The table lists the maximum atomic spin moment and distance to the site's neighbours of 7 point defects in crystals that contain vanadium. All values were calculated with PBE in the unnamed code.

| crystal | crystal structure | defect | max. spin moment of an atom (μB) | mean distance to neighbours (Å) |
|---|---|---|---|---|
| Sr2VGaO6 | Fm-3m | Cl-doped, cell of 40 atoms | 0.688 | 2.643 |
| VS2O8 | R3 | N-doped, cell of 33 atoms | 0.792 | 1.630 |
| TiTaV2C4 | P2/c | 25% Cr | 1.227 | 2.112 |
| V2Br3Cl3 | – | 16.7% S, sheet | 1.720 | 2.229 |
| V2AlO4 | I4_1/amd | Nb-doped, cell of 28 atoms | 1.740 | 2.145 |
| TiVSi4 | Amm2 | Mn-doped, cell of 36 atoms | 1.911 | 2.575 |
| VMnB2O6 | R-3 | Sb-doped, cell of 40 atoms | 4.086 | 2.018 |

For maximum atomic spin moment, Sb-doped VMnB2O6 stands at the top with 4.086 μB. Cl-doped Sr2VGaO6 stands at the bottom with 0.688 μB. We find no clear link between distance to the site's neighbours and maximum atomic spin moment in these crystals.